### Results on work function and surface energy for films with (001) faces

Below are the work function and surface energy of 9 films with (001) faces. All values come from PW91 calculations run in SIESTA 5.4.2.

| crystal | crystal structure | film | work function (eV) | surface energy (J/m²) |
|---|---|---|---|---|
| TiW4(001) | C2/m | 8.2 Å | 3.56 | 3.849 |
| WMo2(001) | Fmmm | 6.7 Å | 4.28 | 2.984 |
| OsO2(001) | rutile | 8.0 Å | 3.87 | 2.121 |
| ZrNi(001) | Cmcm | 8.1 Å | 3.38 | 2.093 |
| NiCu2(001) | I4/mmm | 21.1 Å | 4.48 | 1.840 |
| Cu(001) | fcc | 8.9 Å | 4.33 | 1.757 |
| PtSi(001) | Pnma | 9.0 Å | 4.74 | 1.538 |
| Cr3S4(001) | C2/m | 16.2 Å | 5.06 | 1.412 |
| NiSi(001) | P2_13 | 6.7 Å | 4.54 | 0.989 |

The largest work function in the table belongs to Cr3S4(001), at 5.06 eV, and the smallest to ZrNi(001), at 3.38 eV. With some exceptions, the crystals whose surface energy is higher show a smaller work function. For WMo2(001) and ZrNi(001), things go the other way: WMo2(001) leads in surface energy with 2.984 J/m² against 2.093 J/m², but its work function is larger, at 4.28 eV compared with 3.38 eV.